Results for crystals of space group P2_1 that contain oxygen: mean nearest-neighbour distance, lattice parameter b, lattice parameter c and band gap

We calculated the mean nearest-neighbour distance, lattice parameter b, lattice parameter c and band gap of 7 crystals of space group P2_1 that contain oxygen with LDA. The runs were done in SIESTA. The table below collects the results.

| crystal | mean nearest-neighbour distance (Å) | b (Å) | c (Å) | band gap (eV) |
|---|---|---|---|---|
| HfWO4 | 2.03 | 4.96 | 5.217 | 0.000 |
| HfMoO4 | 2.03 | 5.00 | 5.176 | 0.000 |
| ScTaO4 | 2.00 | 5.02 | 5.133 | 3.059 |
| ZrTiO4 | 1.98 | 5.04 | 5.047 | 2.555 |
| HfNbO4 | 2.05 | 5.04 | 5.239 | 0.000 |
| ZrNbO4 | 2.05 | 5.09 | 5.244 | 0.000 |
| ZrHfO4 | 2.06 | 5.17 | 5.208 | 3.671 |

- Among these crystals, the lattice parameter c is largest for ZrNbO4 (5.244 Å). It is smallest for ZrTiO4 (5.047 Å).
- A larger mean nearest-neighbour distance usually goes with a larger lattice parameter c in this set.
- Compare ZrHfO4 with HfNbO4. The mean nearest-neighbour distance is larger for ZrHfO4 (2.06 Å against 2.05 Å). The lattice parameter c is smaller for ZrHfO4 (5.208 Å against 5.239 Å).
- For the 4 crystals that contain hafnium, the lattice parameter c averages 5.210 Å. For the others, it averages 5.141 Å.